# Calculated lattice parameter a, formation energy and product of resistivity and mean free path of crystals of space group Imm2

We calculate the lattice parameter a, formation energy and product of resistivity and mean free path of 14 crystals of space group Imm2 with PBE, using VASP, and collect the results in the table below.

| crystal | a (Å) | formation energy (eV/atom) | resistivity × mean free path (×10⁻¹⁶ Ω m²) |
|---|---|---|---|
| TaVWC3 | 3.08 | -0.31 | 7.2 |
| CoTc3 | 2.69 | 0.03 | 6.1 |
| ZrTi3 | 3.04 | 0.05 | 12.7 |
| RhRu3 | 2.72 | 0.01 | 5.2 |
| TaNbWC3 | 3.14 | -0.36 | 7.8 |
| RuOs3 | 2.75 | -0.01 | 5.7 |
| ZrHf3 | 3.21 | 0.00 | 14.7 |
| Co3Ir | 2.61 | 0.01 | 7.7 |
| Zr3Hf | 3.23 | 0.00 | 14.6 |
| Zr3Ti | 3.18 | 0.04 | 13.4 |
| Hf2TiCN2 | 3.17 | -1.52 | 9.7 |
| Al2CuAg | 2.90 | -0.06 | 12.0 |
| Hf3Ti | 3.15 | 0.03 | 13.9 |
| Co3Re | 2.59 | 0.07 | 7.2 |

Of all crystals listed, ZrHf3 shows the largest product of resistivity and mean free path, at 14.7 ×10⁻¹⁶ Ω m², while RhRu3 shows the smallest, at 5.2 ×10⁻¹⁶ Ω m². The data show a broad trend in which the product of resistivity and mean free path is larger where the lattice parameter a is larger. The tendency does not hold for RhRu3 and Co3Re. With a lattice parameter a of 2.72 Å, RhRu3 exceeds Co3Re (2.59 Å) in this respect, but its product of resistivity and mean free path of 5.2 ×10⁻¹⁶ Ω m² is smaller than that of Co3Re, which is 7.2 ×10⁻¹⁶ Ω m². The product of resistivity and mean free path separates Hf2TiCN2 (9.7 ×10⁻¹⁶ Ω m²) clearly from Hf3Ti (13.9 ×10⁻¹⁶ Ω m²), even though their values of lattice parameter a are nearly equal at 3.17 Å and 3.15 Å. Separating the 4 crystals that contain zirconium from the rest gives mean values of product of resistivity and mean free path of 13.8 ×10⁻¹⁶ Ω m² and 8.2 ×10⁻¹⁶ Ω m², respectively.